Calculation results for crystals of three elements, degree of spin polarisation near the Fermi level, Fermi velocity and maximum atomic spin moment

SIESTA 5.4.2 was used with AM05 to calculate the degree of spin polarisation near the Fermi level, Fermi velocity and maximum atomic spin moment of 15 crystals of three elements. The table gives the results. Before these calculations, the structures had been relaxed with PBE. Unlike the other columns, the mean atomic mass is fixed by the formula. It was not calculated.

| crystal | structure | mean atomic mass (u) | degree of spin polarisation (%) | mean Fermi velocity (×10⁵ m/s) | max. spin moment of an atom (μB) |
|---|---|---|---|---|---|
| VPtSi | half-Heusler | 91.37 | 96.89 | 1.5 | 1.089 |
| MnCo2Ge | Heusler | 61.36 | 92.34 | 4.9 | 3.088 |
| MnFe2Ge | Heusler | 59.81 | 91.88 | 1.4 | 2.656 |
| VNiSi | half-Heusler | 45.91 | 82.48 | 1.3 | 0.835 |
| FeCoPd2 | I-4m2 | 81.90 | 73.59 | 2.5 | 2.970 |
| Fe2CoNi | P4/mmm | 57.33 | 73.59 | 2.4 | 2.732 |
| MnGaCo2 | Heusler | 60.63 | 68.52 | 1.9 | 2.643 |
| FeCoNi2 | I-4m2 | 58.04 | 68.18 | 2.5 | 2.617 |
| Fe2CoNi | P2/m | 57.33 | 67.99 | 2.5 | 2.609 |
| FeCoPd | I4mm | 73.73 | 67.02 | 2.8 | 2.895 |
| FeCoPt2 | I-4m2 | 126.23 | 56.65 | 2.8 | 2.932 |
| NbCrC2 | R-3m | 42.23 | 34.70 | 3.3 | 1.578 |
| Fe2NiRu | P4/mmm | 67.86 | 24.08 | 1.8 | 2.751 |
| MnRh2Ge | Heusler | 83.35 | 8.26 | 3.7 | 3.781 |
| Al2CoCu | P4/mmm | 44.11 | 2.57 | 4.5 | 0.230 |

Crystals with a higher mean atomic mass mostly have a larger maximum atomic spin moment as well. VPtSi and Fe2CoNi (P4/mmm) break the tendency. With 91.37 u, the mean atomic mass of VPtSi is higher than the 57.33 u of Fe2CoNi (P4/mmm). Its maximum atomic spin moment, 1.089 μB, is smaller than the 2.732 μB of Fe2CoNi (P4/mmm). In the series FeCoNi2 2.617 μB, FeCoPd2 2.970 μB, FeCoPt2 2.932 μB, one element changes, going down a group. The maximum atomic spin moment does not move in one direction throughout. Of the crystals listed, 3 contain germanium. Their maximum atomic spin moment averages 3.175 μB, against 2.157 μB for the others. In maximum atomic spin moment, MnRh2Ge leads the table with 3.781 μB. Al2CoCu comes last with 0.230 μB.